# Calculated volume per atom, Debye temperature, shear modulus and Poisson's ratio for crystals that contain indium

Below are the volume per atom, Debye temperature, shear modulus and Poisson's ratio of 16 crystals that contain indium. Each value was computed with PET-OMAD-S in UPET.

| crystal | volume per atom (Å³) | elastic Debye temperature (K) | shear modulus (GPa) | Poisson's ratio |
|---|---|---|---|---|
| InAgI2 (I4/mcm) | 31.3 | 115.87 | 7.5 | 0.348 |
| InP (zinc blende) | 25.4 | 290.90 | 31.6 | 0.286 |
| Zn2InAgSe4 (I-42m) | 24.7 | 223.21 | 21.3 | 0.335 |
| InS (Pnnm) | 23.1 | 226.81 | 20.2 | 0.238 |
| Al2In3AsP2N2 (Pm) | 19.4 | 341.69 | 36.6 | 0.318 |
| In2B2SbP3 (Cmm2) | 19.1 | 243.16 | 18.9 | 0.389 |
| AlIn5As2N4 (Cm) | 18.2 | 323.73 | 40.1 | 0.313 |
| GaIn2AsN2 (Imm2) | 17.5 | 321.00 | 39.7 | 0.327 |
| GaIn3AsN3 (Amm2) | 17.1 | 324.53 | 40.4 | 0.332 |
| InPd (CsCl type) | 17.1 | 237.60 | 35.7 | 0.371 |
| AlInF6 (R-3) | 12.9 | 410.27 | 36.1 | 0.075 |
| AlGa3In2N6 (P3m1) | 12.6 | 508.05 | 76.5 | 0.294 |
| YSc2In2N5 (Cmcm) | 12.4 | 592.84 | 110.6 | 0.242 |
| Mg2VInO6 (Cc) | 11.9 | 405.30 | 33.1 | 0.352 |
| GaInO3 (P6_3/mmc) | 11.6 | 496.21 | 75.7 | 0.314 |
| Sc4InN5 (I4/mmm) | 11.4 | 741.57 | 136.3 | 0.217 |

The shear modulus ranges from 7.5 GPa for InAgI2 to 136.3 GPa for Sc4InN5. As a rule, a higher Debye temperature goes with a higher shear modulus, though not in every case. The tendency does not hold for Mg2VInO6 and GaIn2AsN2. The Debye temperature of Mg2VInO6, 405.30 K, is higher than that of GaIn2AsN2, 321.00 K, but its shear modulus, 33.1 GPa, is lower than the 39.7 GPa of GaIn2AsN2. In the same way, the shear modulus of AlInF6 (36.1 GPa) is lower than that of AlIn5As2N4 (40.1 GPa), even though AlInF6 has the higher Debye temperature of the two (410.27 K and 323.73 K respectively). The 7 crystals that contain nitrogen have a mean shear modulus of 68.6 GPa. For the others the mean is 31.1 GPa.